### Mean nearest-neighbour distance, effective electron mass and elastic constant C12 across crystals of space group P-4m2

The table below holds calculated values of mean nearest-neighbour distance, effective electron mass and elastic constant C12 for 7 crystals of space group P-4m2. All of them come from PBEsol runs in VASP.

```json
[
  {"crystal": "ScInN2", "mean nearest-neighbour distance (Å)": 2.11, "electron mass (mₑ)": 0.3, "C12 (GPa)": 76.11},
  {"crystal": "MgCdO2", "mean nearest-neighbour distance (Å)": 2.04, "electron mass (mₑ)": 0.2, "C12 (GPa)": 64.36},
  {"crystal": "ZnCd2HgS4", "mean nearest-neighbour distance (Å)": 2.46, "electron mass (mₑ)": 0.1, "C12 (GPa)": 38.87},
  {"crystal": "Cd4TeS3", "mean nearest-neighbour distance (Å)": 2.57, "electron mass (mₑ)": 0.1, "C12 (GPa)": 35.16},
  {"crystal": "Al3CuAs2Te2", "mean nearest-neighbour distance (Å)": 2.50, "electron mass (mₑ)": 0.4, "C12 (GPa)": 30.44},
  {"crystal": "Al2Ga2SbAs3", "mean nearest-neighbour distance (Å)": 2.49, "electron mass (mₑ)": 0.1, "C12 (GPa)": 24.89},
  {"crystal": "NaLiHgTe2", "mean nearest-neighbour distance (Å)": 2.90, "electron mass (mₑ)": 0.1, "C12 (GPa)": 15.54}
]
```

The elastic constant C12 ranges from 15.54 GPa for NaLiHgTe2 to 76.11 GPa for ScInN2. The table shows a tendency for the elastic constant C12 to decrease as the mean nearest-neighbour distance increases. Compare Cd4TeS3 with Al2Ga2SbAs3: Cd4TeS3 has the larger mean nearest-neighbour distance (2.57 Å versus 2.49 Å) but the higher elastic constant C12 (35.16 GPa versus 24.89 GPa). Averaged over the 3 crystals that contain tellurium, the elastic constant C12 is 27.05 GPa. The remaining crystals average 51.06 GPa.

Calculations of this kind do not show whether all of these crystals can be made, and some of them exist only on paper.